Calculated formation energy and mean nearest-neighbour distance of crystals of four elements

Listed are 18 crystals of four elements with their formation energy and mean nearest-neighbour distance, as calculated with PBEsol in GPAW. Mean atomic mass is fixed by the formula and needs no calculation.

| crystal | structure | formation energy (eV/atom) | mean atomic mass (u) | mean nearest-neighbour distance (Å) |
|---|---|---|---|---|
| Rb4VGaF12 | P-3m1 | -2.80 | 38 | 2.0601 |
| NbSi4Ge2C3 | P3m1 | 0.10 | 39 | 2.0844 |
| Ba2CaB2O6 | C2/m | -2.91 | 39 | 1.7209 |
| Al3SbPN | P3m1 | -0.27 | 41 | 2.1813 |
| NaAg2PS4 | I-42m | -0.44 | 50 | 2.2685 |
| Al2InAs2P | I-4m2 | -0.38 | 58 | 2.4575 |
| Hf2Si4Ge3C3 | P3m1 | 0.08 | 60 | 2.1333 |
| Ni3IrSi3Ge | Pm | -0.54 | 66 | 2.3180 |
| CrCdFeCo | F-43m | 0.51 | 70 | 2.6063 |
| ZrHfAl2Ni2 | P-62m | -0.66 | 74 | 2.5525 |
| CdAg2GeSe4 | Aem2 | -0.26 | 90 | 2.4702 |
| Cu4SiGeTe6 | Cm | -0.06 | 93 | 2.5314 |
| AlInBiP | P3m1 | -0.07 | 95 | 2.5120 |
| Ba2Hf2P3Br3 | P-6m2 | -1.26 | 96 | 2.7901 |
| Ge2BiSbSe5 | Cm | -0.24 | 97 | 2.6729 |
| ZnNiAuPd | F-43m | -0.19 | 107 | 2.6162 |
| Cs4Hg2Te3S | Pm | -0.79 | 135 | 2.9939 |
| CdPb3Te3Se | Pmmm | -0.36 | 149 | 3.0518 |

Crystals with a higher mean atomic mass generally have a larger mean nearest-neighbour distance. Although the mean atomic mass of AlInBiP is higher than that of CrCdFeCo (95 u against 70 u), its mean nearest-neighbour distance is smaller (2.5120 Å against 2.6063 Å). The largest mean nearest-neighbour distance, 3.0518 Å, belongs to CdPb3Te3Se, the smallest, 1.7209 Å, to Ba2CaB2O6.